### Electron affinity, minimum direct gap and ionisation energy of films with (010) faces

The table lists the electron affinity, minimum direct gap and ionisation energy of 14 films with (010) faces, calculated with HSE06@PBE in GPAW. All structures were first relaxed with PBE, a method other than the one used here.

```
crystal,crystal structure,film,electron affinity (eV),minimum direct gap (eV),ionisation energy (eV)
AlGaInAs3(010),Cm,8.3 Å,3.612,1.8,5.451
Al2InP3(010),–,"12 Å, P at the surface",4.183,2.5,5.970
HfO2(010),Pca2_1,5.1 Å,3.218,5.3,8.388
AlIn2As2P(010),Cm,4.2 Å,3.332,2.5,5.788
BaCl2(010),Pnma,7.1 Å,1.853,6.6,8.399
GaInN2(010),Pmc2_1,5.9 Å,4.270,1.7,5.999
Al2Ga2AsP3(010),Cm,7.8 Å,3.622,2.6,6.015
NbBiO4(010),P2/c,11.5 Å,3.745,4.1,7.849
LaLuO3(010),P2_1/m,7.5 Å,1.175,4.7,5.720
SiO2(010),Pna2_1,10.7 Å,3.901,5.6,9.468
Mg2ZnO3(010),C2/m,4.5 Å,3.814,2.5,6.299
ZnCd2Se2S(010),Cm,4.2 Å,3.531,3.0,6.512
AlIn3P4(010),Cm,10.3 Å,3.942,2.0,5.739
Al3AsP2(010),Imm2,11.8 Å,4.158,2.4,5.925
```

There is a tendency for the ionisation energy to be higher where the minimum direct gap is larger. LaLuO3(010) and GaInN2(010) run against this tendency. LaLuO3(010) has the larger minimum direct gap of the two (4.7 eV against 1.7 eV), yet its ionisation energy is lower (5.720 eV against 5.999 eV). The mean ionisation energy is 5.815 eV among the 6 crystals that contain aluminium and 7.329 eV among the others.